What follows is a table of ionisation energy, surface energy relative to the bulk and H2 and minimum direct gap for 8 films that contain silicon, computed with LDA in CP2K.

```
crystal,crystal structure,film,ionisation energy (eV),surface energy against bulk and H2 (J/m²),minimum direct gap (eV)
SiC(10-10),wurtzite,"10.7 Å, H-capped",4.91,-0.27,3.062
Si3Sn(100),Pmma,"8.0 Å, H-capped",4.50,-0.04,0.706
SiGe(110),zinc blende,"15.7 Å, H-capped",4.22,0.06,0.823
Si3Ge(100),Fmm2,"11.7 Å, H-capped",4.39,0.07,0.906
Si2Ge3Sn(010),Imm2,"6.0 Å, H-capped",4.13,0.08,1.163
SiGe5(100),Imm2,"4.0 Å, H-capped",4.64,0.12,2.150
SiGe2Sn(110),I-42d,"4.2 Å, H-capped",4.81,0.15,2.090
SiGe4(100),C2/m,"11.4 Å, H-capped",4.40,0.18,1.167
```

By and large, the ionisation energy is higher for crystals whose minimum direct gap is larger. Si2Ge3Sn(010) goes against this: its minimum direct gap is larger than that of Si3Sn(100) (1.163 eV against 0.706 eV), yet its ionisation energy is lower, 4.13 eV against 4.50 eV. SiC(10-10) has the highest ionisation energy here (4.91 eV), and Si2Ge3Sn(010) the lowest (4.13 eV).